**Calculated distance to the site's neighbours, substitution energy and density of states near the Fermi level for chlorine-doped crystals that contain sulfur**

The table below lists the distance to the site's neighbours, substitution energy and density of states near the Fermi level of 12 chlorine-doped crystals that contain sulfur, as calculated with r2SCAN+D3(BJ) in VASP.

| crystal | crystal structure | defect | mean distance to neighbours (Å) | substitution energy (eV) | DOS within 0.4 eV of the Fermi level (states/eV per atom) |
|---|---|---|---|---|---|
| Pt3Se4S2 | P3m1 | Cl-doped, cell of 36 atoms | 2.5928 | 0.46 | 0.20 |
| NbMoSe2S2 | P-6m2 | Cl-doped, cell of 24 atoms | 2.5740 | −0.82 | 0.30 |
| TaSnSe2S2 | Pm | Cl-doped, cell of 24 atoms | 2.7568 | −1.08 | 0.29 |
| TaMoS4 | P-6m2 | Cl-doped, cell of 24 atoms | 2.4976 | 0.61 | 0.41 |
| TaMo3S8 | P-6m2 | Cl-doped, cell of 36 atoms | 2.5139 | −0.60 | 0.31 |
| Nb2CS2 | R-3m | Cl-doped, cell of 35 atoms | 2.6044 | −0.57 | 0.28 |
| TiMoTe2S2 | P3m1 | Cl-doped, cell of 24 atoms | 2.5448 | 0.49 | 0.51 |
| TiPtS4 | P-3m1 | Cl-doped, cell of 24 atoms | 2.5528 | −0.55 | 0.31 |
| ZrPtSe2S2 | P3m1 | Cl-doped, cell of 24 atoms | 2.6750 | −0.12 | 0.20 |
| Pt4Se5S3 | P3m1 | Cl-doped, cell of 36 atoms | 2.5744 | 0.62 | 0.24 |
| PtTeS | P-3m1 | Cl-doped, cell of 24 atoms | 2.6398 | −0.26 | 0.31 |
| NbMoSe3S | P3m1 | Cl-doped, cell of 36 atoms | 2.5453 | −0.70 | 0.33 |

With distance to the site's neighbours values of 2.5448 Å and 2.5528 Å, Cl-doped TiMoTe2S2 and Cl-doped TiPtS4 are close in this respect. Their densities of states near the Fermi level, 0.51 states/eV per atom and 0.31 states/eV per atom, are not. On the whole, the crystals with the larger distance to the site's neighbours are those with the lower density of states near the Fermi level. Not every pair follows this pattern. For Cl-doped TaSnSe2S2 the distance to the site's neighbours is 2.7568 Å and for Cl-doped Pt3Se4S2 it is 2.5928 Å, so Cl-doped TaSnSe2S2 has the larger distance to the site's neighbours, yet the density of states near the Fermi level of Cl-doped TaSnSe2S2, 0.29 states/eV per atom, is higher than the 0.20 states/eV per atom of Cl-doped Pt3Se4S2. Comparing Cl-doped PtTeS with Cl-doped Pt4Se5S3 yields one more exception: the distance to the site's neighbours is larger for Cl-doped PtTeS (2.6398 Å) than for Cl-doped Pt4Se5S3 (2.5744 Å), but the density of states near the Fermi level of Cl-doped PtTeS (0.31 states/eV per atom) is higher than that of Cl-doped Pt4Se5S3 (0.24 states/eV per atom). A mean density of states near the Fermi level of 0.37 states/eV per atom is found for the 5 crystals that contain molybdenum, compared with 0.26 states/eV per atom for the rest. The energies listed are for neutral defects, where atoms are exchanged with the pure elements.